# Computed band gaps of crystals that contain chlorine

Using r2SCAN+rVV10 in the unnamed code, we computed the band gaps of 12 crystals that contain chlorine. The table summarizes these results. Unlike the other columns, the mean atomic mass comes from the formula.

```
crystal       structure  mean atomic mass (u)  band gap (eV)
Cs2AgAuCl6       I4/mmm                    78           0.48
RbCl          CsCl type                    60           5.85
CrCl3               R-3                    40           2.43
CrCl2              Pnnm                    41           0.85
AgCl          CsCl type                    72           1.20
CaCl2          P4_2/mnm                    37           5.88
KCl           CsCl type                    37           5.87
TlMnCl3           Pm-3m                    73           2.09
LiCl        zinc blende                    21           6.68
Rb2TiCl6          Fm-3m                    48           2.41
MnCl2              R-3m                    42           2.72
SnClF              Pnma                    58           3.61
```

A higher mean atomic mass usually goes with a smaller band gap in this set. RbCl and CrCl2 run against this trend. RbCl has the higher mean atomic mass (60 u against 41 u). Yet its band gap is larger (5.85 eV against 0.85 eV). The comparison of SnClF with CrCl3 gives another counterexample. For SnClF, the mean atomic mass is 58 u, and for CrCl3, it is 40 u. Despite the higher mean atomic mass, SnClF has a band gap of 3.61 eV, which is larger than the 2.43 eV of CrCl3. Among these crystals, the band gap is largest for LiCl (6.68 eV). It is smallest for Cs2AgAuCl6 (0.48 eV).